# Calculated longitudinal speed of sound, bulk modulus, Poisson's ratio and shear modulus of crystals that contain gold

For 13 crystals that contain gold, the table reports the longitudinal speed of sound, bulk modulus, Poisson's ratio and shear modulus as calculated with PBEsol in VASP.

| crystal | longitudinal speed of sound (km/s) | bulk modulus (GPa) | Poisson's ratio | shear modulus (GPa) |
|---|---|---|---|---|
| Ti2CuAu (P4mm) | 5.0 | 154.8 | 0.303 | 70.2 |
| Mg2AuRh (P4/mmm) | 4.5 | 115.6 | 0.293 | 55.5 |
| ZnNiAu2 (P4/mmm) | 4.0 | 172.1 | 0.363 | 52.0 |
| AuPd3 (Cmmm) | 4.3 | 196.6 | 0.385 | 48.8 |
| AuP2 (P2_1/c) | 3.8 | 62.4 | 0.257 | 36.1 |
| Ba2AuPtAs2 (P-6m2) | 3.5 | 64.9 | 0.289 | 31.8 |
| GaAu2BiO4 (P-3m1) | 3.8 | 117.6 | 0.389 | 28.1 |
| Au3N (ReO3 type) | 3.4 | 120.3 | 0.408 | 23.6 |
| LiAuSn (P6_3/mmc) | 3.1 | 70.9 | 0.389 | 17.0 |
| ZnGaAu (half-Heusler) | 3.3 | 97.2 | 0.444 | 11.4 |
| Au3PS3 (R3c) | 2.4 | 35.7 | 0.396 | 8.0 |
| Rb2KAu3Sb2 (R-3m) | 2.1 | 20.2 | 0.339 | 7.3 |
| AuSn (Cmmm) | 2.8 | 91.2 | 0.472 | 5.1 |

The table shows a tendency for the Poisson's ratio to be lower when the shear modulus is higher. Au3N runs against this trend. Its shear modulus is higher than that of Rb2KAu3Sb2 (23.6 GPa against 7.3 GPa), yet its Poisson's ratio is higher (0.408 against 0.339).